We calculated the work function, density of states near the Fermi level and net spin moment per atom of 6 films that contain platinum with PBEsol, running the calculations in GPAW. The table gathers the results.

\begin{tabular}{lrrrrr}
\hline
crystal & crystal structure & film & work function (eV) & DOS within 0.2 eV of the Fermi level (states/eV per atom) & net moment per atom (μB) \\
\hline
MnPtSb(110) & half-Heusler & 8.7 Å & 4.56 & 0.3 & 1.338 \\
Al2CoPt(001) & P2\_1 & 4.7 Å & 4.49 & 0.8 & 0.219 \\
CoPt2Mo(110) & – & 8 Å, Mo at the surface & 5.02 & 1.0 & 0.218 \\
CoPt(001) & Pmma & 9.1 Å & 5.39 & 1.2 & 1.210 \\
AlCo2Pt(110) & Pmmm & 4.3 Å & 5.01 & 1.3 & 0.833 \\
Ni2Pt(001) & P2/m & 18.8 Å & 5.38 & 1.6 & 0.559 \\
\hline
\end{tabular}

Scanning the work function column, you will find the largest value for CoPt(001), at 5.39 eV, and the smallest for Al2CoPt(001), at 4.49 eV. In this table, work function and density of states near the Fermi level tend to move in the same direction, with a larger work function in most cases pairing with a higher density of states near the Fermi level. MnPtSb(110) and Al2CoPt(001) run against this tendency. MnPtSb(110) has the larger work function of the two (4.56 eV and 4.49 eV), while its density of states near the Fermi level is lower (0.3 states/eV per atom and 0.8 states/eV per atom).